Computed volume per atom, formation energy and density of states near the Fermi level for crystals that contain tin

Below are 10 crystals that contain tin with their volume per atom, formation energy and density of states near the Fermi level. The values come from calculations with PBE+D3(BJ), run in VASP 6.6.1. Such calculations leave open whether the crystals can be made. Some of them have not gone beyond paper.

| crystal | structure | volume per atom (Å³) | formation energy (eV/atom) | DOS within 0.2 eV of the Fermi level (states/eV per atom) |
|---|---|---|---|---|
| HfSnP2Cl2 | Pm | 21.835 | −0.757 | 0.42 |
| TiSnSe4 | P2/m | 23.348 | −0.676 | 0.29 |
| TiSnTe2S2 | Pm | 25.229 | −0.640 | 0.35 |
| VSnSe3S | Cm | 21.778 | −0.496 | 0.48 |
| VSn2Se4S2 | C2/m | 22.468 | −0.454 | 0.57 |
| VSnSe4 | P3m1 | 22.611 | −0.432 | 0.43 |
| VSn2Se6 | P-3m1 | 23.397 | −0.405 | 0.36 |
| TiSnTe4 | P2/m | 28.626 | −0.373 | 0.52 |
| NbSnTe2Se2 | P3m1 | 25.517 | −0.319 | 0.76 |
| ReSnTeS3 | P3m1 | 21.640 | −0.203 | 0.50 |

Knowing the formation energy of a crystal here says little about its volume per atom.